Minimum direct gap and formation energy of crystals that contain selenium

The following table contains calculated values of minimum direct gap and formation energy for 8 crystals that contain selenium. The calculations were carried out in CP2K 2026.2 with rev-vdW-DF2.

| crystal | structure | minimum direct gap (eV) | formation energy (eV/atom) |
|---|---|---|---|
| Pb8Se7S | Amm2 | 0.18 | −0.59 |
| Mg3HgSe4 | P-43m | 1.16 | −0.93 |
| WSeS | R3m | 1.74 | −0.77 |
| WSeS | Pm | 1.17 | −0.77 |
| GeSnTeSe | R3m | 0.40 | −0.33 |
| BaSe3 | P4/mbm | 0.96 | −1.06 |
| W2Mo2Te3Se5 | P3m1 | 0.61 | −0.37 |
| HfSn2Se3S3 | P3m1 | 0.83 | −0.74 |

The formation energy ranges from −1.06 eV/atom for BaSe3 to −0.33 eV/atom for GeSnTeSe. It can be seen that formation energy and minimum direct gap mostly run in opposite directions: the crystals with a higher formation energy usually have a smaller minimum direct gap. An exception to this tendency is formed by WSeS (R3m) and BaSe3. The formation energy of WSeS (R3m) is higher (−0.77 eV/atom against −1.06 eV/atom), yet its minimum direct gap (1.74 eV) is larger than that of BaSe3 (0.96 eV).